# Fermi velocity and density for a set of crystals of two elements

For 19 crystals of two elements, the Fermi velocity and density were calculated with optB88-vdW using SIESTA, and the results are collected in the table below.

| crystal | structure | mean Fermi velocity (×10⁵ m/s) | density (g/cm³) |
|---|---|---|---|
| HgPt3 | Cu3Au type | 3.8 | 19.22 |
| VIr3 | Cu3Au type | 4.8 | 18.48 |
| BeAu2 | I4/mmm | 11.2 | 15.35 |
| NiRu | R-3m | 3.5 | 10.56 |
| TiPd3 | Cu3Au type | 2.5 | 10.11 |
| InAg3 | Cu3Au type | 11.9 | 9.51 |
| LaCu2 | P6/mmm | 5.4 | 7.09 |
| TiCo | CsCl type | 3.1 | 6.78 |
| InSb | P4/mmm | 8.9 | 6.71 |
| NbN | wurtzite | 3.0 | 6.67 |
| NbC | R3m | 2.9 | 6.58 |
| BeNi | CsCl type | 4.5 | 6.45 |
| CuO | P4_2/mmc | 3.0 | 5.91 |
| YSe | rock salt | 8.3 | 5.78 |
| ScTe | NiAs type | 3.3 | 5.52 |
| NbS2 | R-3m | 4.1 | 4.33 |
| TiSi | Cmmm | 4.2 | 4.24 |
| LiZn | Fd-3m | 10.1 | 4.23 |
| KS | P6_3/mmc | 0.7 | 1.47 |

Of the crystals in the table, HgPt3 has the highest density (19.22 g/cm³) and KS the lowest (1.47 g/cm³). Within this table, the density and the Fermi velocity show no clear relation to each other. TiCo and InSb have nearly the same density (6.78 g/cm³ and 6.71 g/cm³), yet their Fermi velocity differs clearly (3.1 ×10⁵ m/s against 8.9 ×10⁵ m/s).